Computed minimum direct gap and electron affinity of films that contain aluminium

For 12 films that contain aluminium, the minimum direct gap and electron affinity were computed with WC in GPAW. The table shows them. The geometries come from a prior relaxation with PBEsol.

```json
[
  {"crystal": "NaLiAl2O4(010)", "crystal structure": "C2/m", "film": "7.1 Å", "minimum direct gap (eV)": 3.183, "electron affinity (eV)": 2.1},
  {"crystal": "Y2ScAlO6(11-20)", "crystal structure": "–", "film": "8 Å, O at the surface", "minimum direct gap (eV)": 3.774, "electron affinity (eV)": 2.3},
  {"crystal": "GaAlN2(11-20)", "crystal structure": "R3m", "film": "9.4 Å", "minimum direct gap (eV)": 2.215, "electron affinity (eV)": 3.6},
  {"crystal": "AlGaInP3(11-20)", "crystal structure": "P3m1", "film": "4.0 Å", "minimum direct gap (eV)": 2.091, "electron affinity (eV)": 3.7},
  {"crystal": "AlSb(11-20)", "crystal structure": "wurtzite", "film": "10.9 Å", "minimum direct gap (eV)": 1.376, "electron affinity (eV)": 3.8},
  {"crystal": "AlIn2Sb3(100)", "crystal structure": "I-4m2", "film": "9.1 Å", "minimum direct gap (eV)": 0.852, "electron affinity (eV)": 3.8},
  {"crystal": "AlAs(10-10)", "crystal structure": "wurtzite", "film": "17.4 Å", "minimum direct gap (eV)": 1.591, "electron affinity (eV)": 3.9},
  {"crystal": "AlIn3P4(11-20)", "crystal structure": "P3m1", "film": "10.2 Å", "minimum direct gap (eV)": 1.526, "electron affinity (eV)": 3.9},
  {"crystal": "AlGaPN(010)", "crystal structure": "Cm", "film": "8.7 Å", "minimum direct gap (eV)": 0.828, "electron affinity (eV)": 4.0},
  {"crystal": "Al2GaIn2P5(010)", "crystal structure": "Cm", "film": "7.9 Å", "minimum direct gap (eV)": 1.593, "electron affinity (eV)": 4.1},
  {"crystal": "InAlN2(100)", "crystal structure": "Pmn2_1", "film": "9.9 Å", "minimum direct gap (eV)": 1.335, "electron affinity (eV)": 4.2},
  {"crystal": "Al2GaP3(11-20)", "crystal structure": "P3m1", "film": "9.7 Å", "minimum direct gap (eV)": 1.103, "electron affinity (eV)": 4.7}
]
```

The electron affinity is largest for Al2GaP3(11-20) (4.7 eV) and smallest for NaLiAl2O4(010) (2.1 eV). In most cases, the crystal with the larger electron affinity has the smaller minimum direct gap. Compare Al2GaIn2P5(010) with AlIn2Sb3(100): electron affinity 4.1 eV against 3.8 eV, minimum direct gap 1.593 eV against 0.852 eV. The electron affinity of Al2GaIn2P5(010) is larger, and still its minimum direct gap is larger.